## Crystals that contain silver: calculated formation energy, mean nearest-neighbour distance and density

We computed the formation energy, mean nearest-neighbour distance and density of 13 crystals that contain silver with r2SCAN in the unnamed plane-wave code. The values are listed below.

| crystal | formation energy (eV/atom) | mean nearest-neighbour distance (Å) | density (g/cm³) |
|---|---|---|---|
| Ag2Au6Sn (Imm2) | −0.029 | 2.91 | 15.49 |
| Ag3Au2 (R-3m) | −0.047 | 2.89 | 13.73 |
| AgPtMo2 (Pmm2) | 0.121 | 2.72 | 13.21 |
| Ag5AuSn2 (Pmm2) | −0.002 | 2.94 | 10.73 |
| AgMo3 (Cmmm) | 0.264 | 2.71 | 10.27 |
| NiCuAgSn (F-43m) | 0.053 | 2.69 | 9.72 |
| InAg3O2 (Cmme) | −0.244 | 2.11 | 7.04 |
| InAgSeS (R-3m) | −0.501 | 2.73 | 6.52 |
| NaSc2AgTe3Se (P4/mmm) | −1.080 | 2.93 | 5.58 |
| GaAg2BSe2S2 (C2) | −0.417 | 2.18 | 5.31 |
| GaIn2Ag3S6 (C2/m) | −0.529 | 2.40 | 4.95 |
| In2CuAgS4 (I-4) | −0.621 | 2.39 | 4.81 |
| NaCuAg2I4 (P-42m) | −0.654 | 2.73 | 4.80 |

The formation energy ranges from −1.080 eV/atom for NaSc2AgTe3Se to 0.264 eV/atom for AgMo3. Looking down the table, one sees that the formation energy mostly follows the density: crystals with a higher density usually have a higher formation energy. Ag2Au6Sn is an exception to this trend: its density is higher than that of AgMo3 (15.49 g/cm³ against 10.27 g/cm³), yet its formation energy is lower (−0.029 eV/atom against 0.264 eV/atom). The comparison of Ag3Au2 with NiCuAgSn gives a further counterexample. The density is higher for Ag3Au2 (13.73 g/cm³) than for NiCuAgSn (9.72 g/cm³), while the formation energy is lower for Ag3Au2 (−0.047 eV/atom) than for NiCuAgSn (0.053 eV/atom). For the 3 crystals that contain selenium, the mean formation energy comes to −0.666 eV/atom. The other crystals give a mean of −0.169 eV/atom.